Below are the calculated Young's modulus, elastic constant C11, Debye temperature and density of 10 crystals that contain calcium. All values were obtained with PET-MAD-S 1.6+D3(BJ) in UPET.

| crystal | structure | Young's modulus (GPa) | C11 (GPa) | elastic Debye temperature (K) | density (g/cm³) |
|---|---|---|---|---|---|
| Ba3CaCl8 | Pm-3m | 34 | 65.73 | 207.05 | 3.4 |
| RbCaF3 | cubic perovskite | 71 | 122.80 | 359.46 | 3.5 |
| CaAlAsO | P6_3mc | 119 | 148.28 | 457.97 | 3.6 |
| CsRb4Ca2As3 | I4/mmm | 36 | 43.62 | 199.83 | 3.6 |
| Ca4CBr4 | I4/mmm | 68 | 85.60 | 306.91 | 3.7 |
| CaSe | rock salt | 87 | 119.71 | 340.04 | 3.8 |
| BaCaNCl | R3m | 75 | 88.49 | 313.46 | 4.2 |
| Ca4CI4 | I4/mmm | 57 | 60.46 | 247.16 | 4.4 |
| Ca2AgSb | Heusler | 61 | 75.36 | 246.85 | 4.9 |
| CaMoN2 | P6_3/mmc | 388 | 435.39 | 754.69 | 6.1 |

The highest Debye temperature in the table belongs to CaMoN2, at 754.69 K. The lowest Debye temperature belongs to CsRb4Ca2As3, at 199.83 K. The elastic constant C11 is mostly higher where the Debye temperature is higher, though not in every case. The tendency does not hold for Ca4CI4 and Ba3CaCl8. The Debye temperature of Ca4CI4 is higher, 247.16 K against 207.05 K, but its elastic constant C11, 60.46 GPa, is lower than that of Ba3CaCl8, 65.73 GPa. It is not clear from such calculations that all of these crystals can be made, and some of them are purely hypothetical.